# Formation energy, volume per atom and density across crystals of space group Amm2 that contain oxygen

For 9 crystals of space group Amm2 that contain oxygen we have calculated the formation energy, volume per atom and density with MACE-MPA-0, and the runs were done in MACE. The results are tabulated below. The mean atomic mass given in the table is simply taken from the formula of each crystal.

```
crystal      formation energy (eV/atom)  mean atomic mass (u)  volume per atom (Å³)  density (g/cm³)
Ba2LaTaO6                        -3.122                 69.05                 18.45              6.2
BaZr3Pb2O9                       -2.850                 64.63                 15.31              7.0
ZrHf3O8                          -3.637                 62.89                 11.40              9.2
SrZr3Pb2O9                       -2.846                 61.31                 15.13              6.7
CaZr3Pb2O9                       -2.824                 58.14                 15.10              6.4
Zr3HfO8                          -3.537                 48.35                 11.65              6.9
SrSc4PbO8                        -3.177                 43.05                 13.10              5.5
CaMg5GeSnO2                      -1.201                 38.49                 17.04              3.8
ZnBe3O4                          -2.432                 19.55                  8.65              3.8
```

Where the density is higher, the formation energy is mostly lower, though not in every case. It does not hold for SrZr3Pb2O9 against SrSc4PbO8: density 6.7 g/cm³ against 5.5 g/cm³, but formation energy -2.846 eV/atom against -3.177 eV/atom, so the formation energy of SrZr3Pb2O9 is higher. CaZr3Pb2O9 6.4 g/cm³, SrZr3Pb2O9 6.7 g/cm³, BaZr3Pb2O9 7.0 g/cm³: here one element moves down its group whilst the others stay fixed, and each step brings a rise in density. The 5 crystals that contain zirconium have a mean density of 7.2 g/cm³, against 4.8 g/cm³ for the others.